### Data for crystals of space group I4mm that contain ruthenium: elastic constant C13 and density

This table holds calculated elastic constant C13 and density for 13 crystals of space group I4mm that contain ruthenium. I ran the calculations in MACE at the MACE-MPA-0 level.

```
crystal,C13 (GPa),density (g/cm³)
CoPtRuSi6,158.00,6.560
Al2NiCuRu,121.29,7.076
CaRu2AsP,50.34,6.667
NiCu3Ru,140.30,9.553
CoPdRuSi6,154.59,5.480
VCoRuSi6,129.28,4.940
Al2NiPtRu,161.45,9.909
AlCoRu,138.89,8.302
Al2CoNiRu,135.65,7.072
BaSrRuO4,77.89,6.175
Al3CuRu,107.17,6.003
CoNiRuSi6,169.50,5.170
Zn2FeRu3Si2,134.82,8.732
```

Sorting the crystals by density does not bring their elastic constant C13 into any recognisable order. The elastic constant C13 of CoNiRuSi6, 169.50 GPa, is the highest in the table, and that of CaRu2AsP, 50.34 GPa, is the lowest. One element changes down its group in CoNiRuSi6 169.50 GPa, CoPdRuSi6 154.59 GPa, CoPtRuSi6 158.00 GPa, and the elastic constant C13 follows no single direction. In density, CoPtRuSi6 and CaRu2AsP are almost equal, at 6.560 g/cm³ and 6.667 g/cm³. In elastic constant C13 they are not, at 158.00 GPa and 50.34 GPa.